# Table of density and maximum zone-centre phonon frequency without LO shift for crystals that contain sulfur

These are calculated values, not measured ones: density and maximum zone-centre phonon frequency without LO shift for 9 crystals that contain sulfur, computed with MACE-MPA-0+D3(BJ) using MACE 0.3.16.

```
crystal            density (g/cm³)  max. phonon at Γ, no LO shift (cm⁻¹)
ZrHfSe2S2 (P-3m1)              5.8                                 314.4
Mg2ZnCd2S5 (Imm2)              3.6                                 392.3
Cs2HgS2O6 (R-3m)               5.1                                 825.2
CdPbSeS (R3m)                  7.4                                 206.0
Bi2TeS2 (I4_1md)               6.4                                 307.1
MgZn3CdS5 (R3m)                3.9                                 381.3
Zn5SnS6 (P3m1)                 4.2                                 337.6
ZrHfSeS3 (P3m1)                5.5                                 323.2
P4S3O3 (C2)                    2.3                                 664.1
```

- The density and the maximum zone-centre phonon frequency without LO shift tend to move in opposite directions in this table.
- Compare Cs2HgS2O6 with Mg2ZnCd2S5: at 5.1 g/cm³ against 3.6 g/cm³, the density of Cs2HgS2O6 is higher, while its maximum zone-centre phonon frequency without LO shift of 825.2 cm⁻¹ is higher than the 392.3 cm⁻¹ of Mg2ZnCd2S5.
- The 3 crystals that contain selenium have a mean density of 6.2 g/cm³, against 4.2 g/cm³ for the rest.
- Of all entries, CdPbSeS has the highest density (7.4 g/cm³), while the density of P4S3O3 is lowest (2.3 g/cm³).